Calculated maximum shift of a host atom, gap between filled and empty levels and outward shift of the neighbours of point defects in crystals that contain sulfur

The entries in the table are the maximum shift of a host atom, gap between filled and empty levels and outward shift of the neighbours of 8 point defects in crystals that contain sulfur, computed with r2SCAN+D3(BJ)-ATM in the unnamed plane-wave code.

| crystal | crystal structure | defect | max. shift of a host atom (Å) | gap between filled and empty levels (eV) | mean outward shift of neighbours (Å) |
|---|---|---|---|---|---|
| ZrTiS4 | P-3m1 | Zr-on-Ti antisite, cell of 24 atoms | 0.09 | 0.589 | 0.1 |
| Ga2Ag2Te3S | C2 | S-on-Te antisite (site 1 of 2), cell of 32 atoms | 0.32 | 0.927 | -0.2 |
| Mo2SBr2 | Cmcm | S vacancy (4-fold site), cell of 29 atoms | 0.16 | 1.333 | 0.0 |
| Hf5Se9S | P3m1 | Se vacancy (site 5 of 9), cell of 44 atoms | 0.35 | 0.000 | 0.3 |
| Sc4SeS5 | – | S vacancy (site 3 of 5), sheet, cell of 29 atoms | 2.16 | 0.136 | 0.1 |
| BeS | zinc blende | S vacancy, cell of 53 atoms | 0.11 | 2.460 | -0.1 |
| Mo2SeS3 | Pm | Mo vacancy (next to 4 S and 2 Se), cell of 35 atoms | 0.16 | 0.207 | 0.0 |
| Be4CdSe2S3 | R3m | Se-on-S antisite (site 1 of 3), cell of 40 atoms | 0.09 | 2.605 | 0.1 |

The gap between filled and empty levels ranges from 0.000 eV for the Se vacancy in Hf5Se9S to 2.605 eV for the Se-on-S antisite in Be4CdSe2S3. On the whole, the maximum shift of a host atom is smaller where the gap between filled and empty levels is larger. The S vacancy in Mo2SBr2 and the Zr-on-Ti antisite in ZrTiS4 go against this trend. The S vacancy in Mo2SBr2 has the larger gap between filled and empty levels of the two (1.333 eV against 0.589 eV), yet its maximum shift of a host atom, 0.16 Å, is larger than that of the Zr-on-Ti antisite in ZrTiS4, 0.09 Å.